The values in the table are not measured but calculated: lattice parameter b and formation energy for 6 crystals of space group Cmmm that contain phosphorus, obtained with PET-OMat-S in UPET.

```
crystal         b (Å)  formation energy (eV/atom)
NbPSe4         8.9142                       -0.17
HfNi4AsP       9.9031                       -0.63
TaNb3P4       10.1651                       -0.55
Al4SbAs2P     10.7253                       -0.15
Al2In2SbAs2P  11.1565                        0.00
In4SbAs2P     11.5730                        0.00
```

On the whole, a higher formation energy goes with a larger lattice parameter b in this table. Not every pair follows this. Although NbPSe4 has a higher formation energy than HfNi4AsP (-0.17 eV/atom against -0.63 eV/atom), its lattice parameter b is smaller (8.9142 Å against 9.9031 Å). A mean formation energy of -0.05 eV/atom is found for the 3 crystals that contain antimony, and one of -0.45 eV/atom for the rest.